# Point defects in crystals that contain platinum: defect formation energy, maximum shift of a host atom and outward shift of the neighbours

The table below lists 10 point defects in crystals that contain platinum with their defect formation energy, maximum shift of a host atom and outward shift of the neighbours, all calculated with SevenNet-l3i5 in SevenNet.

\begin{tabular}{lrrrrr}
\hline
crystal & crystal structure & defect & defect formation energy (eV) & max. shift of a host atom (Å) & mean outward shift of neighbours (Å) \\
\hline
Pt2MoSi3 & Pmc2\_1 & Pt vacancy (5-fold site), cell of 23 atoms & 1.7 & 0.18 & -0.067 \\
PtRh & R-3m & Rh-on-Pt antisite, cell of 32 atoms & -0.1 & 0.02 & -0.006 \\
FeNi4Pd2Pt & P4mm & Fe-on-Ni antisite (next to 4 Ni, 4 Pd and 4 Pt), cell of 32 atoms & -0.4 & 0.06 & -0.025 \\
Zn2Cd4PdPt & Pmm2 & Cd vacancy (site 1 of 4), cell of 31 atoms & 0.7 & 0.33 & -0.114 \\
Ca2PtO4 & Pbam & O vacancy (next to 4 Ca and 1 Pt), cell of 27 atoms & 3.3 & 0.22 & 0.027 \\
PdPt & P4/mmm & Pd vacancy, cell of 31 atoms & 0.8 & 0.08 & -0.030 \\
Fe2Ni3Pt3 & P-4m2 & Ni-on-Fe antisite (next to 4 Ni and 8 Pt), −2\% biaxial strain in the (001) plane, cell of 32 atoms & 0.6 & 0.09 & 0.002 \\
NiPt3 & Cu3Au type & Pt-on-Ni antisite, cell of 32 atoms & 0.1 & 0.03 & 0.031 \\
PtSn & NiAs type & Sn-on-Pt antisite, cell of 32 atoms & 0.6 & 0.18 & 0.122 \\
PdPtSi2 & Pmn2\_1 & Si-on-Pd antisite, cell of 32 atoms & 2.0 & 0.15 & 0.001 \\
\hline
\end{tabular}

For the maximum shift of a host atom, the range runs from 0.02 Å for the Rh-on-Pt antisite in PtRh up to 0.33 Å for the Cd vacancy in Zn2Cd4PdPt. Broadly speaking, the crystals whose defect formation energy is higher are also the ones whose maximum shift of a host atom is larger. The trend does not hold for the Si-on-Pd antisite in PdPtSi2 and the Cd vacancy in Zn2Cd4PdPt. The defect formation energy is 2.0 eV for the Si-on-Pd antisite in PdPtSi2 and 0.7 eV for the Cd vacancy in Zn2Cd4PdPt, while the maximum shift of a host atom is 0.15 Å for the Si-on-Pd antisite in PdPtSi2, which is smaller than the 0.33 Å of the Cd vacancy in Zn2Cd4PdPt. If we take only the 3 crystals that contain nickel, the mean maximum shift of a host atom is 0.06 Å. For the rest it is 0.17 Å. The energies below are for neutral defects, with the pure elements as the reference for atoms added or removed.